Table of maximum zone-centre phonon frequency without LO shift, minimum optical phonon frequency, bulk modulus and shear modulus for crystals that contain oxygen

The table below lists the maximum zone-centre phonon frequency without LO shift, minimum optical phonon frequency, bulk modulus and shear modulus of 19 crystals that contain oxygen, as calculated with MACE-MPA-0 in MACE.

```
crystal     structure  max. phonon at Γ, no LO shift (cm⁻¹)  min. optical phonon at Γ (cm⁻¹)  bulk modulus (GPa)  shear modulus (GPa)
IrRuO4        P-42_1m                                625.71                              145              247.00                 82.5
MgRh4O8           R3m                                532.19                              122              113.54                 28.5
La2LuAlO6          R3                                582.40                              118              132.06                 50.8
TaNbAl2O8          Cm                                888.36                              101              167.16                 73.5
HfCdAs2O8       I-4m2                                846.97                               85              134.81                 49.2
ZrHfGe2O8        C2/m                                751.26                               65              194.96                100.3
RbLiSO4          P6_3                               1115.41                               64               35.42                 18.5
CaPbSb4O12      P-31m                                643.17                               61               93.47                 48.4
NbPbAsO6         P312                                690.50                               58               93.93                 38.3
BaZrHfSnO6        R3m                                762.55                               50              129.92                 59.3
Mg2ZnHgO4        P4mm                                523.54                               48              116.63                 38.8
Na2ZnSiO4      C222_1                                909.46                               44               69.27                 25.8
Ga2InCuO4       P-6m2                                670.21                               42              126.42                 55.4
MgCd3O4          P3m1                                535.56                               39               91.22                 22.3
LiAu7O4          C2/m                                674.74                               25               70.29                  7.3
Ba3TaSn2O9     P4/mmm                                579.81                              -38              110.31                 81.2
Li7InO4          Pmmm                                865.30                              -46               56.06                 27.6
Sr2MgOsO6       Fm-3m                                774.19                             -102              122.60                 69.3
Ba2ZrTiO6      P4/mmm                                709.15                             -326              155.16                 91.3
```

In general, the bulk modulus is higher where the shear modulus is higher. This does not hold for Ba3TaSn2O9 compared with HfCdAs2O8. With a higher shear modulus, 81.2 GPa versus 49.2 GPa, Ba3TaSn2O9 nonetheless has a lower bulk modulus, 110.31 GPa versus 134.81 GPa. A further exception is found for CaPbSb4O12 and MgRh4O8: CaPbSb4O12 has the higher shear modulus (48.4 GPa against 28.5 GPa), yet its bulk modulus is lower than that of MgRh4O8 (93.47 GPa against 113.54 GPa).

A negative entry in the phonon frequency table is to be read as an imaginary frequency, which shows that the structure is unstable in this form. Some of these crystals exist only on paper, and calculations of this kind do not indicate whether the others can be made.